For 11 films that contain arsenic, we calculated the minimum direct gap and ionisation energy with HSE06@PBE in GPAW 26.7.0, and the results are listed in the table. Before these calculations, the structures had been relaxed with r2SCAN, which is not the method used for the values here.

| crystal | crystal structure | film | minimum direct gap (eV) | ionisation energy (eV) |
|---|---|---|---|---|
| ZnSiAsP(010) | Cc | 7.7 Å | 1.560 | 5.734 |
| Tl3AsSe3(11-20) | R3m | 14.7 Å | 1.550 | 4.986 |
| Al2AsP(11-20) | R3m | 7.9 Å | 2.334 | 5.952 |
| BAs(110) | zinc blende | 11.8 Å | 2.070 | 5.479 |
| AlGa4As4P(100) | Imm2 | 4.0 Å | 2.408 | 5.814 |
| GaAlAs2(010) | Cm | 6.0 Å | 1.669 | 5.801 |
| Ga3As2P(010) | Imm2 | 17.8 Å | 1.866 | 5.348 |
| LiMgAs(110) | half-Heusler | 8.8 Å | 2.164 | 4.941 |
| Ga5As4P(100) | Imm2 | 7.9 Å | 1.702 | 5.413 |
| Al4SbAs3(010) | Cm | 8.2 Å | 1.985 | 5.578 |
| Al4AsP3(010) | Cm | 5.9 Å | 1.095 | 5.954 |

Of all the crystals listed, Al4AsP3(010) has the highest ionisation energy (5.954 eV) and LiMgAs(110) the lowest (4.941 eV). Knowing the minimum direct gap of a crystal here tells you little about its ionisation energy.